This table collects calculated electron affinity, ionisation energy and band gap for 14 films that contain caesium, obtained with PBE as implemented in Quantum ESPRESSO 7.5.

```
crystal            crystal structure                    film  electron affinity (eV)  ionisation energy (eV)  band gap (eV)
Cs2LiCl3(110)                   Cmcm                   8.4 Å                    0.99                    5.29          4.297
Cs6IClO2(11-20)                P-6m2                  16.2 Å                    1.13                    2.38          1.244
Cs2PdC2(11-20)                 P-3m1                   8.6 Å                    1.61                    2.42          0.813
CsMgCl3(11-20)              P6_3/mmc                  11.2 Å                    2.19                    6.76          4.569
Cs2GeF6(110)                   Fm-3m                   9.7 Å                    2.23                    8.06          5.822
CsRbGeF6(110)                  F-43m                  12.7 Å                    2.28                    8.10          5.817
CsCdBr3(10-10)              P6_3/mmc                   6.8 Å                    2.62                    5.81          3.193
CsBSe3(001)                   P2_1/c                   6.1 Å                    2.97                    4.50          1.530
Cs2GaAgF6(110)                 Fm-3m                   6.4 Å                    3.60                    6.36          2.756
CsLiTeO4(100)                    I-4                   9.1 Å                    4.04                    6.74          2.703
CsKSnCl6(110)                  F-43m                   7.4 Å                    4.49                    7.18          2.688
Cs2PtI3Cl3(11-20)                R3m                   8.0 Å                    4.57                    6.00          1.428
Cs2PdI2F4(100)                  C2/m                  17.7 Å                    4.62                    5.67          1.056
Cs2PtBr4Cl2(110)                   –  8 Å, Cl at the surface                    4.64                    6.39          1.757
```

At 5.822 eV, the band gap of Cs2GeF6(110) is the largest in the table, while Cs2PdC2(11-20) has the smallest, 0.813 eV. There is a tendency for the ionisation energy to be higher where the band gap is larger. For Cs2LiCl3(110) and Cs2PtBr4Cl2(110), the tendency is reversed. Although Cs2LiCl3(110) has the larger band gap (4.297 eV against 1.757 eV), its ionisation energy of 5.29 eV is lower than that of Cs2PtBr4Cl2(110), 6.39 eV. Taking only the 3 crystals that contain iodine, the mean band gap comes to 1.243 eV. The remaining crystals give 3.268 eV.